The table below lists the lattice parameter a, density and band gap of 6 crystals of space group R-3, calculated with SOGGA in VASP 6.6.1. Unlike the other columns, the mean atomic mass requires no calculation, as it is fixed by the formula.

| crystal | a (Å) | density (g/cm³) | band gap (eV) | mean atomic mass (u) |
|---|---|---|---|---|
| Ba2ScBiO6 | 5.90 | 7.17 | 1.96 | 62.5 |
| TeSeO6 | 4.80 | 5.96 | 1.05 | 37.8 |
| MgTiO3 | 5.04 | 3.93 | 3.61 | 24.0 |
| BaTiO3 | 5.39 | 5.56 | 3.54 | 46.6 |
| SrTiO3 | 5.35 | 4.70 | 3.71 | 36.7 |
| Sr2ScBiO6 | 5.82 | 6.36 | 2.21 | 52.5 |

At 3.71 eV, the band gap of SrTiO3 is the largest in the set. At the other end, TeSeO6 has a band gap of 1.05 eV. There is a broad tendency for a higher density to go with a smaller band gap. The tendency does not hold for Ba2ScBiO6 and TeSeO6. The density is 7.17 g/cm³ for Ba2ScBiO6 and 5.96 g/cm³ for TeSeO6, while the band gap is 1.96 eV and 1.05 eV respectively, so the band gap of Ba2ScBiO6 is larger. The 3 crystals that contain titanium have a mean band gap of 3.62 eV, compared with 1.74 eV for the rest.